**Films with (11-20) faces that contain sulfur: ionisation energy, electron affinity and band gap**

The table below lists ionisation energy, electron affinity and band gap for 8 films with (11-20) faces that contain sulfur, calculated with PBE+D3(BJ) in CP2K 2026.2. The structures used were those relaxed previously with PBEsol, a separate method.

```json
[
  {"crystal": "ZnS(11-20)", "crystal structure": "wurtzite", "film": "7.6 Å", "ionisation energy (eV)": 6.221, "electron affinity (eV)": 3.43, "band gap (eV)": 2.80},
  {"crystal": "Zn3TeSeS(11-20)", "crystal structure": "P3m1", "film": "4.0 Å", "ionisation energy (eV)": 5.620, "electron affinity (eV)": 2.85, "band gap (eV)": 2.77},
  {"crystal": "Zn3HgS4(11-20)", "crystal structure": "P3m1", "film": "3.9 Å", "ionisation energy (eV)": 6.166, "electron affinity (eV)": 3.61, "band gap (eV)": 2.56},
  {"crystal": "Zn2SeS(11-20)", "crystal structure": "R3m", "film": "7.8 Å", "ionisation energy (eV)": 5.856, "electron affinity (eV)": 3.62, "band gap (eV)": 2.24},
  {"crystal": "CdZnS2(11-20)", "crystal structure": "R3m", "film": "7.9 Å", "ionisation energy (eV)": 6.038, "electron affinity (eV)": 3.98, "band gap (eV)": 2.06},
  {"crystal": "Cd2HgSeS2(11-20)", "crystal structure": "P3m1", "film": "6.3 Å", "ionisation energy (eV)": 5.627, "electron affinity (eV)": 4.20, "band gap (eV)": 1.42},
  {"crystal": "Hg2SeS(11-20)", "crystal structure": "P3m1", "film": "8.5 Å", "ionisation energy (eV)": 5.494, "electron affinity (eV)": 4.57, "band gap (eV)": 0.92},
  {"crystal": "ZnSiCS(11-20)", "crystal structure": "R3m", "film": "8.2 Å", "ionisation energy (eV)": 4.728, "electron affinity (eV)": 3.95, "band gap (eV)": 0.78}
]
```

The largest band gap in the table is that of ZnS(11-20), at 2.80 eV, and the smallest is that of ZnSiCS(11-20), at 0.78 eV. As a tendency, the crystals whose band gap is larger show a smaller electron affinity. Compared with ZnSiCS(11-20), Cd2HgSeS2(11-20) has a larger band gap, 1.42 eV against 0.78 eV. Its electron affinity, however, is larger: 4.20 eV against 3.95 eV.